Mean nearest-neighbour distance, minimum direct gap and density computed for crystals that contain aluminium

This table contains calculated values of the mean nearest-neighbour distance, minimum direct gap and density for 15 crystals that contain aluminium. The calculations were made with r2SCAN in GPAW. Mean atomic masses are taken from the chemical formula and are not results of the calculations.

| crystal | mean nearest-neighbour distance (Å) | minimum direct gap (eV) | density (g/cm³) | mean atomic mass (u) |
|---|---|---|---|---|
| Al2GaBN4 (Pmm2) | 1.81 | 3.618 | 4.1 | 24 |
| LiAlO2 (R3m) | 1.89 | 6.266 | 3.1 | 16 |
| NbAlO4 (P-4m2) | 1.89 | 2.668 | 5.2 | 31 |
| AlN (zinc blende) | 1.90 | 4.880 | 3.2 | 20 |
| YAlN2 (P3m1) | 1.98 | 2.939 | 4.2 | 36 |
| SrZrAl2O6 (I-42m) | 1.98 | 3.262 | 5.4 | 33 |
| LuSc2AlN4 (I-4m2) | 2.17 | 0.650 | 6.4 | 43 |
| Al3InP3N (Pmm2) | 2.25 | 1.296 | 3.4 | 38 |
| AlGa2As2N (I-4m2) | 2.25 | 0.380 | 4.9 | 55 |
| Al2GaAsP2 (I-4m2) | 2.39 | 2.062 | 3.4 | 43 |
| AlGa3SbP3 (R3m) | 2.42 | 0.900 | 4.2 | 56 |
| Al2SbP (R3m) | 2.45 | 0.897 | 3.5 | 52 |
| Al2BiAs (R3m) | 2.54 | 0.148 | 5.1 | 84 |
| YAlAs2 (P3m1) | 2.54 | 1.764 | 3.9 | 66 |
| Al2GaInSb4 (P-4m2) | 2.69 | 0.894 | 4.9 | 91 |

Crystals with a higher mean atomic mass tend to have a larger mean nearest-neighbour distance as well. An exception is Al2GaBN4: its mean atomic mass is higher than that of LiAlO2 (24 u against 16 u), yet its mean nearest-neighbour distance is smaller (1.81 Å against 1.89 Å). Among the crystals listed, the mean nearest-neighbour distance is largest for Al2GaInSb4 at 2.69 Å and smallest for Al2GaBN4 at 1.81 Å.